Here are 16 point defects in crystals that contain selenium, with their maximum shift of a host atom and defect formation energy as calculated with MACE-MPA-0+D3(BJ) using MACE.

| crystal | crystal structure | defect | max. shift of a host atom (Å) | defect formation energy (eV) |
|---|---|---|---|---|
| ZrHfSeS3 | P3m1 | Se-on-S antisite (site 3 of 3), cell of 24 atoms | 0.038 | 0.455 |
| GaInSeS | P-6m2 | Se-on-S antisite, cell of 32 atoms | 0.047 | 0.122 |
| ZrSe2 | CdI2 type | Se-on-Zr antisite, cell of 27 atoms | 0.049 | 1.000 |
| Sb4Te5Se | C2/m | Se-on-Te antisite (site 1 of 3), cell of 30 atoms | 0.064 | -0.140 |
| W3MoSe4S4 | Cm | Se vacancy (site 4 of 4), cell of 23 atoms | 0.094 | 2.689 |
| BiSe | P-3m1 | Bi-on-Se antisite (site 3 of 3), cell of 36 atoms | 0.131 | 0.143 |
| Mo2TeSe2S | P3m1 | Se vacancy (site 1 of 2), +1.6% biaxial strain in the (0001) plane, cell of 23 atoms | 0.139 | 3.102 |
| Cd4TeSe2S | Pm | Te-on-Se antisite (site 1 of 2), cell of 32 atoms | 0.150 | 0.542 |
| Bi2SeO2 | I4/mmm | O vacancy, cell of 24 atoms | 0.195 | 3.361 |
| InSbTeSe2 | R3m | Te vacancy, cell of 34 atoms | 0.221 | 0.801 |
| HfSnSeS3 | P3m1 | S-on-Sn antisite, cell of 24 atoms | 0.328 | 3.125 |
| Cs2Se | Pnma | Cs vacancy (3-fold site), cell of 23 atoms | 0.465 | 1.129 |
| SnSeS | P6_3mc | Se vacancy, +1.6% biaxial strain in the (0001) plane, cell of 23 atoms | 0.633 | 1.489 |
| Ti2Sn2SeS7 | P3m1 | Ti vacancy (next to 6 S), cell of 35 atoms | 0.832 | 5.058 |
| ZrHfTi2Se8 | Pm | Ti vacancy (site 1 of 2), cell of 23 atoms | 0.886 | 4.155 |
| Cd3Hg3Se4S2 | P3m1 | S vacancy (next to 4 Cd), cell of 35 atoms | 0.894 | 2.756 |

The S vacancy in Cd3Hg3Se4S2 tops the list for maximum shift of a host atom with 0.894 Å, while the Se-on-S antisite in ZrHfSeS3 comes last with 0.038 Å. Where the maximum shift of a host atom is larger, the defect formation energy is mostly higher too. The Te vacancy in InSbTeSe2 and the Se vacancy in W3MoSe4S4 go against this tendency. The Te vacancy in InSbTeSe2 has the larger maximum shift of a host atom (0.221 Å against 0.094 Å), yet its defect formation energy is lower than that of the Se vacancy in W3MoSe4S4: 0.801 eV compared with 2.689 eV. Each defect is neutral, and its energy assumes that atoms are exchanged with the pure elements.